In a series of UPET calculations with PET-OMAD-S, the Young's modulus and entropy at 298 K were determined for 9 crystals that contain gallium, and the table summarizes the outcome.

\begin{tabular}{lrrr}
\hline
crystal & structure & Young's modulus (GPa) & entropy at 298 K (J/(K·mol of atoms)) \\
\hline
GaN & wurtzite & 259 & 17 \\
ScGaN2 & P3m1 & 157 & 18 \\
GaInN2 & R-3m & 232 & 23 \\
Li2GaRh & F-43m & 98 & 26 \\
Li2GaPd & F-43m & 74 & 28 \\
Ga3AlAs4 & R3m & 93 & 32 \\
Al3GaSb4 & P-4m2 & 71 & 34 \\
GaInAs2 & R3m & 74 & 37 \\
GaInCu2Te4 & I-4 & 54 & 42 \\
\hline
\end{tabular}

A general tendency emerges from the data, in that a lower Young's modulus is usually found in crystals with a higher entropy at 298 K. An exception to the trend appears when GaInN2 is compared with ScGaN2. The entropy at 298 K of GaInN2, 23 J/(K·mol of atoms), is higher than that of ScGaN2, 18 J/(K·mol of atoms), and still its Young's modulus is higher, 232 GPa against 157 GPa. If only the 3 crystals that contain nitrogen are considered, the average Young's modulus is 216 GPa, whereas the other crystals give an average of 77 GPa. The Young's modulus of GaN, 259 GPa, is the highest in the set, whereas that of GaInCu2Te4, 54 GPa, is the lowest.